Here we have 11 crystals of space group C2/c, and the table gives their longitudinal speed of sound, mean nearest-neighbour distance and Poisson's ratio as we calculate them with SevenNet-0 in SevenNet.

```
crystal    longitudinal speed of sound (km/s)  mean nearest-neighbour distance (Å)  Poisson's ratio
Pd4B3                                    4.83                                2.088            0.404
FeSO4F                                   4.95                                1.621            0.226
Ca2TeO5                                  5.86                                2.046            0.268
Na3I2Cl                                  2.93                                3.017            0.281
Sr2TeO5                                  5.30                                2.086            0.277
Li6Hf2Se7                                3.61                                2.599            0.270
Ba2TeO5                                  4.45                                2.128            0.327
YScSi2O7                                 7.89                                1.739            0.326
CdSi2SnO6                                5.25                                1.768            0.305
BaCuAgO2                                 3.81                                2.060            0.334
InAuO3                                   3.63                                2.066            0.294
```

Poisson's ratio goes up and down with no clear relation to mean nearest-neighbour distance in these crystals.